The table summarizes the maximum atomic spin moment, distance to the site's neighbours, change in volume per atom and substitution energy computed for 6 point defects in crystals that contain indium, using the PBEsol method as implemented in VASP.

```
crystal,crystal structure,defect,max. spin moment of an atom (μB),mean distance to neighbours (Å),change in volume (%),substitution energy (eV)
InGaZnO4,R3m,"Ca-doped, cell of 28 atoms",0.068,2.32,1.034,-1.04
InAgS2,I-42d,"Pt-doped, cell of 32 atoms",0.457,2.36,-0.794,1.41
AlGaIn2O6,P-6m2,"Cd-doped, cell of 30 atoms",0.089,2.27,0.618,3.04
Ga5InN6,R3,"Ni-doped, cell of 24 atoms",1.636,1.93,-0.375,3.37
ScIn3N4,P-43m,"C-doped, cell of 32 atoms",0.330,2.19,0.635,3.69
Al2GaInO6,R3,"Cd-doped, cell of 40 atoms",0.106,2.23,1.592,4.08
```

The upper end of the substitution energy range is occupied by Cd-doped Al2GaInO6 (4.08 eV) and the lower end by Ca-doped InGaZnO4 (-1.04 eV). As a general tendency, crystals whose distance to the site's neighbours is larger have a lower substitution energy. An exception is provided by Cd-doped Al2GaInO6 and Ni-doped Ga5InN6: Cd-doped Al2GaInO6 has the larger distance to the site's neighbours (2.23 Å against 1.93 Å), yet its substitution energy is higher (4.08 eV against 3.37 eV).